Listed below are 14 crystals of two elements together with their transverse speed of sound, volume per atom and Young's modulus. These values were obtained from r2SCAN calculations in VASP 6.6.1. The mean atomic mass is included for reference. It is determined by the formula, not by the calculations.

| crystal | structure | transverse speed of sound (km/s) | volume per atom (Å³) | mean atomic mass (u) | Young's modulus (GPa) |
|---|---|---|---|---|---|
| KB6 | Pm-3m | 6.971 | 10.68 | 14.9 | 266 |
| Si5C | P3m1 | 5.393 | 16.75 | 25.4 | 180 |
| Al2Cu | antifluorite | 3.922 | 15.69 | 39.2 | 159 |
| ZrO2 | fluorite | 4.287 | 10.99 | 41.1 | 301 |
| BaS2 | C2/c | 1.971 | 29.74 | 67.2 | 39 |
| CoGe2 | fluorite | 2.289 | 14.61 | 68.1 | 111 |
| CuBr | zinc blende | 1.487 | 22.65 | 71.7 | 32 |
| ScRh | CsCl type | 2.814 | 16.62 | 73.9 | 155 |
| CaIn | CsCl type | 2.311 | 28.40 | 77.4 | 60 |
| Cd2C | antifluorite | 2.218 | 16.64 | 78.9 | 103 |
| NiPd | P4/mmm | 2.700 | 12.94 | 82.6 | 205 |
| YBi | rock salt | 2.148 | 31.70 | 148.9 | 90 |
| PtW | Pmma | 2.779 | 15.31 | 189.5 | 409 |
| Au3Pt | Cu3Au type | 1.008 | 16.96 | 196.5 | 57 |

Of the crystals in the table, KB6 has the highest transverse speed of sound, at 6.971 km/s, and Au3Pt has the lowest, at 1.008 km/s. As a rule, though not without exceptions, the crystals with the higher transverse speed of sound are also those with the higher Young's modulus. This does not hold for Si5C and PtW. The transverse speed of sound is 5.393 km/s for Si5C and 2.779 km/s for PtW, whereas the Young's modulus is 180 GPa for Si5C and 409 GPa for PtW, so that the Young's modulus of Si5C is lower. Despite closely similar values of transverse speed of sound (2.814 km/s for ScRh, 2.779 km/s for PtW), the Young's modulus is 155 GPa for ScRh and 409 GPa for PtW.